The table below gives the work function and density of states near the Fermi level for 9 films that contain titanium. All numbers come from WC calculations run in GPAW. A relaxation with r2SCAN was done first. The calculations here use the resulting structures.

| crystal | crystal structure | film | work function (eV) | DOS within 0.2 eV of the Fermi level (states/eV per atom) |
|---|---|---|---|---|
| TiNbCu2(110) | P4mm | 8.8 Å | 4.4 | 0.9 |
| ZrTi2N3(10-10) | P-3m1 | 8.0 Å | 4.0 | 0.5 |
| Ti2SiGe(010) | C2/m | 9.1 Å | 4.1 | 0.9 |
| TiSi(010) | Cmmm | 10.3 Å | 3.7 | 0.7 |
| TiCu2(001) | Cmcm | 10.9 Å | 4.5 | 0.7 |
| TiIrSi2(001) | P2_1/m | 12.0 Å | 4.9 | 0.6 |
| TiGa3(111) | Cu3Au type | 11.4 Å | 4.3 | 0.3 |
| Ti2AlCu(001) | P2_1/m | 22.5 Å | 4.2 | 1.1 |
| TiFe(110) | CsCl type | 16.5 Å | 4.5 | 0.6 |

I could not find a clear trend between the density of states near the Fermi level and the work function in this table.